We calculated the maximum atomic spin moments of 13 crystals that contain titanium with r2SCAN+rVV10, using VASP 6.6.1, and collected the results in the table. Before these calculations, the structures had been relaxed with a different method, PBEsol. The formula alone determines the mean atomic mass, so that column is not a result of the calculations.

```
crystal,max. spin moment of an atom (μB),mean atomic mass (u)
SrTi2B2O7 (R32),0.9,26
TiNbO4 (P-4m2),0.5,34
SrCaTiRuO6 (Pmmm),0.6,37
BaTi3O6 (P4/mmm),1.6,38
HfTi2VO8 (Cmmm),1.0,38
TiCl2 (fluorite),1.7,40
Hf2TiNbO8 (P-42m),0.8,52
Hf2TiNbO8 (Cm),0.5,52
HfTi2PbO6 (P4/mmm),0.5,58
TiNb2MnP2 (Pmn2_1),2.6,58
TiNbCo4 (Pmma),1.5,63
HfTiN2 (P-6m2),0.6,64
TiBr2 (fluorite),1.7,69
```

Knowing the mean atomic mass of a crystal here tells you little about its maximum atomic spin moment. Mean maximum atomic spin moment: 0.8 μB for the 8 crystals that contain oxygen, 1.6 μB for all others. A similar mean atomic mass does not mean a similar maximum atomic spin moment. TiNbCo4 and HfTiN2 have a mean atomic mass of 63 u and 64 u, but a maximum atomic spin moment of 1.5 μB and 0.6 μB.